We calculated the density of states near the Fermi level, defect formation energy, maximum shift of a host atom and outward shift of the neighbours of 12 point defects in crystals that contain niobium with LDA, using VASP, and collect the results in the table below.

| crystal | crystal structure | defect | DOS within 0.4 eV of the Fermi level (states/eV per atom) | defect formation energy (eV) | max. shift of a host atom (Å) | mean outward shift of neighbours (Å) |
|---|---|---|---|---|---|---|
| Ti4NbIr2Re | R-3m | Re vacancy, cell of 31 atoms | 0.74 | 1.956 | 0.06 | -0.04 |
| NbReB4 | P-6m2 | B vacancy (site 1 of 6), cell of 47 atoms | 0.32 | 2.334 | 0.10 | 0.09 |
| TaNbVN3 | P3m1 | V-on-Ta antisite, cell of 24 atoms | 0.17 | 0.055 | 0.04 | -0.03 |
| TaNbC2 | P-6m2 | C vacancy (next to 2 Nb and 3 Ta), cell of 31 atoms | 0.39 | 1.782 | 0.10 | 0.00 |
| TaNbVC3 | P3m1 | V-on-Nb antisite, cell of 24 atoms | 0.41 | 0.401 | 0.11 | -0.05 |
| NbSiC2 | P6_3mc | C vacancy (4-fold site), cell of 31 atoms | 0.34 | 0.195 | 0.46 | -0.03 |
| HfNbN2 | P-3m1 | Nb vacancy, cell of 31 atoms | 0.29 | 3.079 | 0.09 | 0.07 |
| NbAlN2 | R-3m | Nb vacancy, cell of 27 atoms | 0.25 | 3.116 | 0.08 | 0.03 |
| TaNbCN | R3m | N vacancy, cell of 27 atoms | 0.32 | 1.968 | 0.06 | 0.00 |
| NbW2CN2 | P-6m2 | W vacancy, cell of 23 atoms | 0.24 | 3.278 | 0.11 | 0.06 |
| TaNbRu6 | P4/mmm | Ru-on-Ta antisite, cell of 32 atoms | 1.02 | 1.177 | 0.06 | -0.06 |
| Ta3Nb2C5 | C2/m | Ta-on-Nb antisite, cell of 30 atoms | 0.33 | -0.045 | 0.01 | -0.01 |

With a density of states near the Fermi level of 1.02 states/eV per atom, the Ru-on-Ta antisite in TaNbRu6 stands at the upper end of the range, while the V-on-Ta antisite in TaNbVN3, at 0.17 states/eV per atom, marks the lower end. In general, the density of states near the Fermi level decreases as the outward shift of the neighbours increases, so that a larger outward shift of the neighbours mostly goes with a lower density of states near the Fermi level. Comparing the B vacancy in NbReB4 and the V-on-Ta antisite in TaNbVN3 shows a deviation from this behaviour, since the B vacancy in NbReB4 combines a larger outward shift of the neighbours (0.09 Å against -0.03 Å) with a density of states near the Fermi level that is higher (0.32 states/eV per atom against 0.17 states/eV per atom). Averaged over the 5 crystals that contain nitrogen, the density of states near the Fermi level is 0.25 states/eV per atom, against 0.51 states/eV per atom for the others.